This table gathers calculated values of the minimum direct gap and surface energy for 13 films that contain silicon. All of them come from PBEsol calculations run in the unnamed plane-wave code.

| crystal | crystal structure | film | minimum direct gap (eV) | surface energy (J/m²) |
|---|---|---|---|---|
| SiGeN2O(001) | P2_1 | 4.8 Å | 2.8 | 1.537 |
| Al2Ga2SiO8(001) | C2/m | 7.5 Å | 1.6 | 1.470 |
| SiGeO4(110) | I4_1md | 8.6 Å | 3.0 | 1.102 |
| ThHfSi2O8(100) | I-4m2 | 6.9 Å | 4.2 | 0.823 |
| SnSiO4(100) | I-4 | 13.1 Å | 2.6 | 0.720 |
| SiO2(100) | P4_32_12 | 5.0 Å | 5.8 | 0.665 |
| LaTaSiGeO8(100) | I-4m2 | 10.4 Å | 2.6 | 0.627 |
| CuSiAsS(11-20) | R3m | 3.8 Å | 1.2 | 0.538 |
| Cu2SiS3(110) | Cmc2_1 | 10.9 Å | 1.4 | 0.450 |
| Cu2SiTe3(100) | Imm2 | 4.2 Å | 0.6 | 0.358 |
| KAgSiO3(001) | C2/c | 7.5 Å | 2.3 | 0.252 |
| Ag2SiTe3(010) | Cmc2_1 | 7.6 Å | 0.9 | 0.188 |
| Ag2SiSe3(100) | Cmc2_1 | 12.0 Å | 1.2 | 0.111 |

Looking at the surface energy column, SiGeN2O(001) stands at the top with 1.537 J/m², whereas Ag2SiSe3(100), at 0.111 J/m², has the lowest surface energy of the table. Across the table, crystals with a larger minimum direct gap mostly have a higher surface energy as well, although the link is not strict. A counterexample appears with SiO2(100) and Al2Ga2SiO8(001): with 5.8 eV against 1.6 eV, SiO2(100) has the larger minimum direct gap, and still its surface energy is lower, at 0.665 J/m² compared with 1.470 J/m². If the crystals that contain silver are taken separately, their 3 values of surface energy average 0.184 J/m², whereas the others average 0.829 J/m².